Crystals with the cubic perovskite structure: volumes per atom

This table covers 11 crystals with the cubic perovskite structure. It shows volumes per atom. These were computed with revPBE, using SIESTA. The mean atomic mass does not depend on the method. It follows from the formula.

| crystal | volume per atom (Å³) | mean atomic mass (u) |
|---|---|---|
| SnPbO3 | 14.660 | 74.78 |
| BaTaO3 | 14.210 | 73.26 |
| TiPbS3 | 22.377 | 70.25 |
| PbZrO3 | 14.983 | 69.28 |
| SrTaO3 | 13.627 | 63.31 |
| BiFeO3 | 11.989 | 62.56 |
| BaTiO3 | 13.304 | 46.64 |
| SnSiO3 | 10.446 | 38.96 |
| ScGaO3 | 13.780 | 32.54 |
| CaSiO3 | 9.629 | 23.23 |
| MgNiH3 | 7.642 | 17.20 |

Compare volume per atom and mean atomic mass. In most cases, the crystal with the larger volume per atom also has the higher mean atomic mass. Compare ScGaO3 with BiFeO3. ScGaO3 has the larger volume per atom: 13.780 Å³ against 11.989 Å³. Its mean atomic mass is lower, though: 32.54 u against 62.56 u.

Keep in mind that revPBE usually overestimates volumes a little. The densities are therefore a little low.